Below are density and lattice parameter a of 8 crystals of space group Im-3m. We calculated them with LAMMPS 22 Jul 2025 at the MEAM level.

```
crystal   density (g/cm³)  a (Å)
Fe5Ni3                8.1  5.710
Al4CoNi3              6.0  5.751
Fe7Co                 8.0  5.714
Fe4Co3Ni              8.2  5.704
Mn3Co5                8.5  5.652
Al4Co3Ni              6.1  5.726
Mn3Fe5                7.7  5.759
Li3Mg5                1.4  6.965
```

The density ranges from 1.4 g/cm³ for Li3Mg5 to 8.5 g/cm³ for Mn3Co5. On the whole, the density is lower in crystals whose lattice parameter a is larger.

Mn3Fe5 and Al4CoNi3 go against this tendency. Mn3Fe5 has the larger lattice parameter a (5.759 Å against 5.751 Å), but its density is higher (7.7 g/cm³ against 6.0 g/cm³). The mean density is 8.0 g/cm³ for the 4 crystals that contain iron. It is 5.5 g/cm³ for all other entries.